### Crystals of three elements: calculated elastic constant C13, elastic constant C33, volume per atom and elastic constant C44

Using MACE-MPA-0 in MACE 0.3.16, we computed the elastic constant C13, elastic constant C33, volume per atom and elastic constant C44 of 12 crystals of three elements. The table summarizes what came out.

| crystal | structure | C13 (GPa) | C33 (GPa) | volume per atom (Å³) | C44 (GPa) |
|---|---|---|---|---|---|
| SiSnSb2 | P4/mmm | 52.25 | 58 | 24.147 | 12 |
| Sn2Se3S | R-3m | 15.84 | 65 | 26.922 | 18 |
| Cd6SeS5 | P-3m1 | 49.51 | 107 | 21.320 | 31 |
| TbCdAs | P-6m2 | 41.00 | 110 | 23.218 | 37 |
| InCu6Sn | P4/mmm | 92.52 | 147 | 14.416 | 49 |
| FeCoSi4 | R-3m | 113.24 | 269 | 12.997 | 42 |
| TiCr3Si4 | R3 | 125.98 | 324 | 13.123 | 86 |
| HfCoB | P-62m | 141.20 | 331 | 11.744 | 133 |
| Al6RhIr5 | P4/mmm | 198.21 | 357 | 13.610 | 131 |
| Ta3Nb3Si2 | R32 | 158.29 | 359 | 16.510 | 121 |
| Si4SnC5 | R3m | 78.91 | 434 | 11.630 | 102 |
| Sc4BN5 | R-3m | 103.89 | 440 | 10.443 | 102 |

The volume per atom spans a range from 10.443 Å³ for Sc4BN5 up to 26.922 Å³ for Sn2Se3S. Sorting by volume per atom and by elastic constant C33 gives broadly opposite orders, since crystals with a larger volume per atom tend to have a lower elastic constant C33. A counterexample: Ta3Nb3Si2 (volume per atom 16.510 Å³, elastic constant C33 359 GPa) and FeCoSi4 (volume per atom 12.997 Å³, elastic constant C33 269 GPa). The volume per atom of Ta3Nb3Si2 is larger, yet its elastic constant C33 is higher.